## Maximum shift of a host atom and defect formation energy of point defects in crystals that contain ruthenium

Listed here are 17 point defects in crystals that contain ruthenium together with their maximum shift of a host atom and defect formation energy, each obtained from a MACE-MPA-0 calculation in MACE.

```
crystal     crystal structure                                                                        defect  max. shift of a host atom (Å)  defect formation energy (eV)
AlAgRhRu                F-43m                                                  Ru vacancy, cell of 31 atoms                           0.34                         -0.61
IrRu                  WC type                                           Ir-on-Ru antisite, cell of 36 atoms                           0.01                          0.13
LaRu3C2                P6/mmm                                              O interstitial, cell of 37 atoms                           0.66                          0.18
RuWN                   P4/nmm                                                   W vacancy, cell of 23 atoms                           0.69                          0.42
Al4Co2PtRu               Cmmm  Co-on-Pt antisite, −1.5% biaxial strain in the (001) plane, cell of 32 atoms                           0.07                          0.96
NbRu3              Cu3Au type                                           Ru-on-Nb antisite, cell of 32 atoms                           0.06                          1.15
Ir5Ru3                   Amm2                                    Ru vacancy (site 1 of 3), cell of 31 atoms                           0.03                          1.82
RuGeS                  Pmn2_1                                                  Ge vacancy, cell of 23 atoms                           0.17                          1.95
NiRuSi2                  P2_1                                           Si-on-Ni antisite, cell of 32 atoms                           0.22                          2.13
Al6CoNiRu4               Cmmm                            Co-on-Al antisite (14-fold site), cell of 36 atoms                           0.05                          2.21
RuSbAs                 Pmn2_1           Sb vacancy, −1% biaxial strain in the (010) plane, cell of 23 atoms                           0.18                          2.32
Al4CuRu                  I422                                                  Ru vacancy, cell of 23 atoms                           0.07                          2.71
RhRu11                   Amm2                                    Ru vacancy (site 7 of 8), cell of 35 atoms                           0.03                          2.74
YRu3B2                 P6/mmm                                                   Y vacancy, cell of 35 atoms                           0.50                          3.42
TiNbRu2O8                Cmmm                     O vacancy (next to 1 Nb, 1 Ru and 1 Ti), cell of 23 atoms                           0.34                          3.55
RuTe2                    Pa-3                                                  Te vacancy, cell of 23 atoms                           0.16                          3.75
RuBi6O12                  R-3                                                  Bi vacancy, cell of 37 atoms                           0.57                          4.29
```

No clear connection between the defect formation energy and the maximum shift of a host atom can be seen among these crystals. At 4.29 eV, the defect formation energy of the Bi vacancy in RuBi6O12 is the highest listed here. The lowest value, -0.61 eV, is that of the Ru vacancy in AlAgRhRu. The energies listed are for neutral defects, where atoms are exchanged with the pure elements.